### Results for films that contain gallium: electron affinity, band gap and ionisation energy

This entry records electron affinity, band gap and ionisation energy of 12 films that contain gallium. The values were calculated with LDA, using GPAW. The structures used here came from an earlier relaxation with PBE.

```
crystal,crystal structure,film,electron affinity (eV),band gap (eV),ionisation energy (eV)
GaP(0001),R-3m,6.4 Å,3.7,1.460,5.162
GaAlN2(11-20),P3m1,9.5 Å,3.9,2.241,6.159
Ga4As3P(010),Cm,8.0 Å,4.1,1.103,5.197
AlGaAsN(11-20),P3m1,7.1 Å,4.2,0.845,5.032
GaN(10-10),wurtzite,5.6 Å,4.2,1.830,6.060
Ga3SbAs2(11-20),P3m1,10.4 Å,4.4,0.597,4.979
Ga2SbAs(11-20),R3m,10.6 Å,4.5,0.381,4.913
AlGaSbAs(11-20),R3m,10.6 Å,4.5,0.531,5.067
GaInSb2(11-20),R3m,6.8 Å,4.5,0.181,4.721
AlGaO3(10-11),R-3,8.1 Å,5.0,2.546,7.557
Al2Ga3As3P2(100),Imm2,6.0 Å,5.0,0.399,5.443
GaInAsN(11-20),P3m1,5.7 Å,5.0,0.342,5.391
```

On the whole, a higher ionisation energy went with a larger band gap in this table. GaInAsN(11-20) and AlGaAsN(11-20) did not fit the tendency. GaInAsN(11-20) had the higher ionisation energy, 5.391 eV against 5.032 eV, and still the smaller band gap, 0.342 eV against 0.845 eV.